Calculated values for crystals of space group R3, longitudinal speed of sound, Poisson's ratio and mean nearest-neighbour distance

This memo covers 6 crystals of space group R3. Their longitudinal speed of sound, Poisson's ratio and mean nearest-neighbour distance come from SevenNet-l3i5+D3(BJ) calculations run in SevenNet 0.13.0 and are given in the table that follows.

```
crystal     longitudinal speed of sound (km/s)  Poisson's ratio  mean nearest-neighbour distance (Å)
LaScFeBiO6                                4.66           0.1756                                2.104
La3ScO6                                   5.39           0.3252                                2.213
HfZn2GeO6                                 6.47           0.3129                                1.949
ScAlIn2O6                                 6.93           0.2991                                1.992
ScAl2InO6                                 7.76           0.2737                                1.928
YAl3O6                                    8.41           0.2758                                1.911
```

The mean nearest-neighbour distance spans a range from 1.911 Å for YAl3O6 up to 2.213 Å for La3ScO6. Sorting by mean nearest-neighbour distance and by longitudinal speed of sound gives broadly opposite orders, since crystals with a larger mean nearest-neighbour distance tend to have a lower longitudinal speed of sound. When La3ScO6 and LaScFeBiO6 are compared, the tendency is reversed: La3ScO6 has the larger mean nearest-neighbour distance, 2.213 Å against 2.104 Å, yet its longitudinal speed of sound is higher, 5.39 km/s against 4.66 km/s.